# Calculated work function and surface energy for films that contain carbon

Using the unnamed code at the r2SCAN+SOC level, we have calculated the work function and surface energy of 7 films that contain carbon, and the table below sets them side by side.

```
crystal	crystal structure	film	work function (eV)	surface energy (J/m²)
Ta4NbC4(001)	I4/m	4.4 Å	3.5	2.10
Si6GeC(11-20)	R3m	9.2 Å	5.1	1.35
TaVC2(110)	P4/mmm	6.5 Å	3.7	1.55
HfTa2C3(001)	I4/mmm	13.5 Å	3.6	1.75
Hf2TiCN2(001)	I4/mmm	13.7 Å	2.2	1.16
ZrHfC2(110)	P4/mmm	9.4 Å	4.0	1.82
HfC(001)	rock salt	13.9 Å	4.1	1.87
```

In the table, Si6GeC(11-20) has the largest work function and Hf2TiCN2(001) the smallest, with values of 5.1 eV and 2.2 eV respectively. Setting the surface energy beside the work function, we see no recognizable trend in the values of this table.